**Elastic constant C13 and elastic constant C44 of crystals that contain arsenic**

The table lists the elastic constant C13 and elastic constant C44 of 14 crystals that contain arsenic, calculated with PBEsol in the unnamed plane-wave code.

```json
[
  {"crystal": "Mg2AsI", "structure": "P3m1", "C13 (GPa)": 9, "C44 (GPa)": 4.8},
  {"crystal": "ScGaAs2O8", "structure": "P-4", "C13 (GPa)": 14, "C44 (GPa)": 8.2},
  {"crystal": "RbSr2AsBr2", "structure": "P-6m2", "C13 (GPa)": 12, "C44 (GPa)": 13.0},
  {"crystal": "MgInAsSe", "structure": "R3m", "C13 (GPa)": 31, "C44 (GPa)": 15.8},
  {"crystal": "ZrZn4Sb2As2", "structure": "P4/mmm", "C13 (GPa)": 43, "C44 (GPa)": 21.5},
  {"crystal": "RbGe2AsBr2", "structure": "P-6m2", "C13 (GPa)": 27, "C44 (GPa)": 23.9},
  {"crystal": "Ca2In3As3", "structure": "P4mm", "C13 (GPa)": 25, "C44 (GPa)": 24.5},
  {"crystal": "ZrZn4As2P2", "structure": "P4/mmm", "C13 (GPa)": 52, "C44 (GPa)": 25.0},
  {"crystal": "Ga4In3As7", "structure": "R3m", "C13 (GPa)": 33, "C44 (GPa)": 29.8},
  {"crystal": "Ga3SbAs2", "structure": "P3m1", "C13 (GPa)": 30, "C44 (GPa)": 32.9},
  {"crystal": "Ga6As5P", "structure": "P3m1", "C13 (GPa)": 30, "C44 (GPa)": 35.9},
  {"crystal": "In3AsP2", "structure": "I-4m2", "C13 (GPa)": 50, "C44 (GPa)": 40.0},
  {"crystal": "Ga7As3P4", "structure": "R3", "C13 (GPa)": 37, "C44 (GPa)": 43.4},
  {"crystal": "InBAsN", "structure": "R3m", "C13 (GPa)": 54, "C44 (GPa)": 44.4}
]
```

The elastic constant C13 mostly rises with the elastic constant C44: a higher elastic constant C44 tends to mean a higher elastic constant C13. One exception is Ga3SbAs2. Its elastic constant C44 is higher than that of ZrZn4Sb2As2, 32.9 GPa against 21.5 GPa, but its elastic constant C13 is lower, 30 GPa against 43 GPa. For the 4 crystals that contain phosphorus, the mean elastic constant C44 is 36.1 GPa. For the rest it is 21.9 GPa. The elastic constant C44 ranges from 4.8 GPa for Mg2AsI to 44.4 GPa for InBAsN.